## Computed formation energy, lattice parameter c and volume per atom of crystals of space group C2 that contain molybdenum

The table lists formation energy, lattice parameter c and volume per atom for 6 crystals of space group C2 that contain molybdenum. All values were calculated with SevenNet-0 in SevenNet.

| crystal | formation energy (eV/atom) | c (Å) | volume per atom (Å³) |
|---|---|---|---|
| Co4RuMo3 | 0.02 | 4.75 | 13.106 |
| Pd3Pt5Mo4 | -0.35 | 4.84 | 15.360 |
| Pd5Pt3Mo4 | -0.27 | 4.84 | 15.297 |
| Pd7PtMo4 | -0.18 | 4.85 | 15.254 |
| CoRu4Mo3 | 0.00 | 4.87 | 14.455 |
| W2MoSiGe5 | -0.12 | 6.75 | 15.134 |

The volume per atom and the formation energy put the crystals in opposite orders. There is no exception. For the 3 crystals that contain palladium, the mean volume per atom is 15.304 Å³. For the rest it is 14.232 Å³.